**Computed defect formation energy and density of states near the Fermi level of oxygen vacancies**

For 9 oxygen vacancies, PBEsol calculations in the unnamed code yield the defect formation energy and density of states near the Fermi level shown in the table.

```
crystal    crystal structure                                              defect  defect formation energy (eV)  DOS within 0.4 eV of the Fermi level (states/eV per atom)
VO2                 P4_2/mnm                         O vacancy, cell of 23 atoms                         0.197                                                       0.57
CdO                rock salt                         O vacancy, cell of 31 atoms                         0.620                                                       0.04
LiNiSO                  P3m1                         O vacancy, cell of 35 atoms                         2.194                                                       0.51
SrCu2O3                 Cmmm           O vacancy (6-fold site), cell of 35 atoms                         3.186                                                       0.33
MgFe4GeO8              F-43m          O vacancy (next to 1 Ge), cell of 27 atoms                         3.300                                                       0.51
Re3MoO12              P4/mmm           O vacancy (site 4 of 4), cell of 31 atoms                         3.836                                                       0.27
KLaTaFeO6               P4mm           O vacancy (site 2 of 4), cell of 29 atoms                         4.439                                                       0.27
Ti5Ge3O             P6_3/mcm                         O vacancy, cell of 35 atoms                         4.815                                                       0.59
NbVO4                 I4_1md  O vacancy (next to 1 Nb and 2 V), cell of 35 atoms                         5.336                                                       0.45
```

At 5.336 eV, the defect formation energy of the O vacancy in NbVO4 is the highest in the set. The O vacancy in VO2 has the lowest, 0.197 eV. In this set the defect formation energy does not follow the density of states near the Fermi level in any clear way.

The energies listed are for neutral defects, with the pure elements as the source and sink of atoms.